Below are 12 crystals of space group P4mm. Their band gap, mean nearest-neighbour distance and density come from TPSS calculations carried out in VASP 6.6.1. Only the mean atomic mass is taken from the formula. The other values are calculated.

| crystal | band gap (eV) | mean nearest-neighbour distance (Å) | mean atomic mass (u) | density (g/cm³) |
|---|---|---|---|---|
| RuWMoO9 | 0.00 | 1.89 | 44 | 5.261 |
| InAuTeSe | 0.00 | 2.82 | 130 | 8.691 |
| KIn2AsC | 0.00 | 2.55 | 71 | 4.402 |
| TiAlPtW | 0.00 | 2.69 | 113 | 12.376 |
| Al2NiRu | 0.00 | 2.53 | 53 | 7.001 |
| KIn2SbC | 0.00 | 2.61 | 81 | 4.663 |
| KIn2PC | 0.00 | 2.52 | 62 | 3.982 |
| AlAuTeSe | 0.00 | 2.67 | 108 | 7.967 |
| Cs2Mg2SbP | 1.19 | 3.09 | 78 | 3.847 |
| PbTiO3 | 1.63 | 2.04 | 61 | 8.069 |
| BaTiO3 | 1.80 | 2.13 | 47 | 5.956 |
| Sr2Li2SeSF2 | 3.42 | 2.49 | 42 | 3.802 |

Of all entries, Cs2Mg2SbP has the largest mean nearest-neighbour distance (3.09 Å) and RuWMoO9 has the smallest (1.89 Å). A higher mean atomic mass tends to go with a larger mean nearest-neighbour distance in this table. TiAlPtW and Cs2Mg2SbP go against this tendency: TiAlPtW has the higher mean atomic mass (113 u against 78 u), yet its mean nearest-neighbour distance, 2.69 Å, is smaller than that of Cs2Mg2SbP, 3.09 Å.